### Crystals of space group C2/m: Poisson's ratio, Young's modulus, transverse speed of sound and volume per atom

Using the unnamed code and r2SCAN, I worked out the Poisson's ratio, Young's modulus, transverse speed of sound and volume per atom of 11 crystals of space group C2/m. The results are gathered in the table.

| crystal | Poisson's ratio | Young's modulus (GPa) | transverse speed of sound (km/s) | volume per atom (Å³) |
|---|---|---|---|---|
| SiSn | 0.229 | 103.6 | 3.1 | 26.96 |
| ReGe2 | 0.246 | 262.0 | 3.0 | 16.10 |
| SiC | 0.172 | 394.5 | 7.4 | 10.82 |
| NbRu4Mo | 0.362 | 225.9 | 2.7 | 14.81 |
| Al2NiS4 | 0.288 | 110.6 | 3.5 | 16.62 |
| GeSn2Se4 | 0.328 | 48.8 | 1.8 | 26.08 |
| MgNb2O6 | 0.310 | 131.8 | 3.3 | 12.39 |
| Fe2Ni4Pt3 | 0.343 | 203.0 | 2.4 | 12.64 |
| Si5Ge | 0.210 | 161.6 | 4.8 | 20.55 |
| InAu7O4 | 0.471 | 14.1 | 0.6 | 18.58 |
| Ca6Ge2SO | 0.289 | 63.8 | 2.9 | 24.37 |

As a rule of thumb, the volume per atom and the Young's modulus pull in opposite directions here: where the volume per atom is larger, the Young's modulus tends to be lower. SiSn and InAu7O4 break the pattern. With 26.96 Å³, SiSn has the larger volume per atom (against 18.58 Å³ for InAu7O4), while its Young's modulus of 103.6 GPa is higher than the 14.1 GPa of InAu7O4. The largest volume per atom in the table belongs to SiSn, at 26.96 Å³, and the smallest to SiC, at 10.82 Å³.